Computed minimum direct gap and density, crystals that contain oxygen

This table collects minimum direct gap and density for 15 crystals that contain oxygen, all obtained from PBE+U calculations in SIESTA 5.4.2.

| crystal | minimum direct gap (eV) | density (g/cm³) |
|---|---|---|
| ZrTi3O8 (P3m1) | 3.6 | 1.883 |
| HfSiO4 (F-43m) | 5.1 | 3.178 |
| Si2GeO6 (C2) | 4.4 | 3.200 |
| CaTiO3 (cubic perovskite) | 2.8 | 3.780 |
| CuScO2 (R-3m) | 2.6 | 4.448 |
| TiGeO3 (cubic perovskite) | 2.1 | 4.723 |
| YCuO2 (R-3m) | 3.1 | 4.851 |
| ZrTiO4 (P2_1) | 2.7 | 5.069 |
| TiSnO3 (cubic perovskite) | 1.5 | 5.721 |
| Sr3Ti2PbO9 (P4/mmm) | 1.0 | 5.765 |
| BaTiO3 (P4mm) | 2.3 | 5.818 |
| CdTiO3 (R3c) | 2.3 | 5.925 |
| ScCuW2O8 (P2) | 1.4 | 7.042 |
| Ba2HfPbO6 (P4/mmm) | 1.0 | 7.959 |
| Zr2HfPb3O9 (Amm2) | 2.8 | 8.381 |

Crystals with a larger minimum direct gap mostly have a lower density. One exception is Zr2HfPb3O9 against TiSnO3: Zr2HfPb3O9 has the larger minimum direct gap (2.8 eV against 1.5 eV), yet its density is higher (8.381 g/cm³ against 5.721 g/cm³). Mean minimum direct gap: 1.6 eV for the 3 crystals that contain lead, 2.8 eV for the rest. Some of these crystals exist only on paper, and calculations of this kind do not show which ones can be made.